### Table of elastic constant C11, basal-plane lattice thermal conductivity at 300 K, Young's modulus and minimum optical phonon frequency for crystals of space group R3m

The table contains 18 crystals of space group R3m together with their elastic constant C11, basal-plane lattice thermal conductivity at 300 K, Young's modulus and minimum optical phonon frequency, which were calculated with PBEsol in the unnamed code.

```
crystal      C11 (GPa)  basal-plane lattice thermal conductivity at 300 K (W/(m K))  Young's modulus (GPa)  min. optical phonon at Γ (cm⁻¹)
Ga3In2N5        274.31                                                           65                  191.7                            57.69
CuGeAsSe        109.50                                                           15                   74.7                            52.42
AlGa4As2P3      151.00                                                           32                  118.8                            46.91
Al5SbAsP3       134.23                                                           29                  101.0                            45.65
Al4CdAs4S       122.52                                                           21                   88.7                            39.76
Ga5SbAsP3       130.43                                                           22                  103.9                            39.21
Si3Ge11         150.88                                                           38                  127.3                            38.49
AlGa3InAs5      120.89                                                           20                   94.0                            37.69
Ga3In2As2P3     124.10                                                           19                   96.5                            37.16
Al7Sb2As2P3     126.86                                                           24                   95.5                            35.76
AlGa2In2As5     111.69                                                           17                   84.9                            34.00
AlIn4As2P3      113.17                                                           18                   81.4                            33.34
GaIn6P7         119.15                                                           35                   87.1                            31.05
Al3GaInSb5       91.52                                                           15                   69.8                            29.30
GaIn6As7         98.02                                                           15                   70.8                            24.80
In7As6P          98.59                                                           19                   69.8                            24.63
In7Sb3As4        81.77                                                            8                   57.7                            20.99
Hg5Se4S          77.39                                                            1                   39.6                            16.98
```

When the crystals were compared, those with a higher Young's modulus mostly also had a higher elastic constant C11. An exception to this was Ga5SbAsP3: its Young's modulus (103.9 GPa) was higher than that of Al5SbAsP3 (101.0 GPa), but its elastic constant C11 (130.43 GPa) was lower than that of Al5SbAsP3 (134.23 GPa). Ga3In2N5 had the highest Young's modulus of all the crystals, 191.7 GPa, whereas the Young's modulus of Hg5Se4S was the lowest, 39.6 GPa.

Calculations like these said nothing about whether the crystals can all be made. Some of them have never been more than paper structures.